Substitution energy and density of states near the Fermi level in germanium-doped crystals, calculated values

Each row gives one of 9 germanium-doped crystals, with the substitution energy and density of states near the Fermi level calculated with PBEsol in VASP.

| crystal | crystal structure | defect | substitution energy (eV) | DOS within 0.4 eV of the Fermi level (states/eV per atom) |
|---|---|---|---|---|
| YSc2N3 | P-3m1 | Ge-doped, cell of 24 atoms | 6.33 | 0.18 |
| SrAl4 | I4/mmm | Ge-doped, cell of 25 atoms | -0.09 | 0.30 |
| TiNiSi4 | R-3m | Ge-doped, cell of 24 atoms | 0.29 | 0.35 |
| Al2Ni | CdI2 type | Ge-doped, cell of 27 atoms | 0.26 | 0.43 |
| VO2 | P4_2/mnm | Ge-doped, cell of 24 atoms | 2.35 | 0.49 |
| Ti3IrSi4 | Pm | Ge-doped, cell of 32 atoms | 0.47 | 0.56 |
| NbMo3As4 | Pm | Ge-doped, −1% biaxial strain in the (001) plane, cell of 32 atoms | 0.43 | 0.57 |
| Ti2NbAl3 | P-3m1 | Ge-doped, cell of 36 atoms | -0.43 | 0.67 |
| Nb6AlAs | Pm-3 | Ge-doped, cell of 32 atoms | 0.37 | 1.02 |

At 1.02 states/eV per atom, the density of states near the Fermi level of Ge-doped Nb6AlAs is the highest in the table. That of Ge-doped YSc2N3, at 0.18 states/eV per atom, is the lowest. No clear link between the substitution energy and the density of states near the Fermi level appears in these data. A mean density of states near the Fermi level of 0.75 states/eV per atom holds for the 3 crystals that contain niobium, and one of 0.39 states/eV per atom for the others. Defect energies are given for neutral defects, with atoms exchanged with the pure elements.